# Ionisation energy, minimum direct gap and electron affinity for a set of sheets that contain nitrogen

Calculations with PBEsol in SIESTA 5.4.2 were carried out for 6 sheets that contain nitrogen, and the resulting ionisation energy, minimum direct gap and electron affinity are collected in the table.

```
crystal	ionisation energy (eV)	minimum direct gap (eV)	electron affinity (eV)
BN	6.01	4.51	1.50
HfBrN	6.07	1.99	4.09
ZrBrN	6.34	1.69	4.66
GeBrN	6.36	1.51	4.85
SnBrN	6.23	1.31	4.92
TiBrN	6.18	0.51	5.68
```

Ranking by electron affinity gives the same sequence as ranking by minimum direct gap, only reversed, for every crystal in the table. Of all entries, TiBrN has the largest electron affinity, at 5.68 eV, while BN has the smallest electron affinity, at 1.50 eV.